# Computed density and volume per atom, crystals that contain copper

The following table holds calculated density and volume per atom for 19 crystals that contain copper. We run all calculations with PBE in VASP.

| crystal | structure | density (g/cm³) | volume per atom (Å³) |
|---|---|---|---|
| CuAgCl2 | P-4m2 | 4.29 | 23.444 |
| Cu2GeBiP | P4mm | 7.04 | 20.741 |
| Al2CuB6 | R-3m | 3.93 | 8.557 |
| AlCuPbAs2 | Pmmm | 5.58 | 26.648 |
| Cu2HgSiS4 | I-4 | 5.06 | 19.869 |
| CuPt2O3 | I4/mmm | 11.89 | 11.678 |
| AlInCu | Amm2 | 6.42 | 17.695 |
| AlCu2Pt2 | I4/mmm | 13.14 | 13.753 |
| Co2Cu | P-6m2 | 8.92 | 11.257 |
| Cu3AuO8 | Amm2 | 5.85 | 12.204 |
| ScAl6Cu6 | Immm | 5.26 | 14.294 |
| ZnCuO2 | Cm | 5.51 | 12.116 |
| Al5CuW2 | P4/mmm | 7.95 | 14.782 |
| TaAlCu2 | P4mm | 9.75 | 14.261 |
| In2Cu2Au3SnBi | P3m1 | 10.23 | 22.991 |
| Cu3Pt2 | P6_3/mmc | 11.86 | 16.264 |
| Cu4SnN4 | P-43m | 6.41 | 12.346 |
| Cr2CuS4 | C2/m | 4.58 | 15.326 |
| TiCuSn | P6_3mc | 7.44 | 17.123 |

The volume per atom ranges from 8.557 Å³ for Al2CuB6 to 26.648 Å³ for AlCuPbAs2. The volume per atom does not follow the density in any clear way here.

Mean atomic mass over volume per atom gives the density. In units of u and Å³, the factor 1.6605 turns this ratio into g/cm³. AlCuPbAs2 and ZnCuO2 have nearly the same density (5.58 g/cm³ and 5.51 g/cm³), but clearly different volumes per atom (26.648 Å³ and 12.116 Å³). Averaging the volume per atom gives 11.999 Å³ over the 3 crystals that contain oxygen and 16.834 Å³ over the others.

Expect slightly too large volumes from PBE, and therefore slightly too low densities.